Comparing density and formation energy among crystals that contain germanium

The following table gives calculated values for the density and formation energy of 9 crystals that contain germanium. The calculations were carried out in VASP with PBEsol. We should point out that the mean atomic mass is simply obtained from the formula and was not calculated.

```
crystal       structure  density (g/cm³)  formation energy (eV/atom)  mean atomic mass (u)
Si4Ge3Sn         P2_1/m              4.1                      0.0591                    56
MnGeS2           P4/mmm              4.6                     -0.3778                    48
Si3GeSn2N8          R3m              5.9                     -0.4996                    36
TiGe        zinc blende              4.2                      0.4753                    60
ZrSiGeN4             Cm              5.4                     -0.7423                    35
ZrCo6Ge6         P6/mmm              8.8                     -0.4217                    68
GeSnC2               Cm              6.5                      0.5832                    54
GeFe2O4          spinel              5.7                     -1.3306                    35
Ti2SiGe           P-6m2              4.8                     -0.4388                    49
```

Broadly speaking, the formation energy increases with the mean atomic mass in this set, so that a higher mean atomic mass generally means a higher formation energy. The tendency does not hold for every pair. Compare ZrCo6Ge6 and GeSnC2: ZrCo6Ge6 has the higher mean atomic mass (68 u against 54 u), while its formation energy is lower (-0.4217 eV/atom against 0.5832 eV/atom).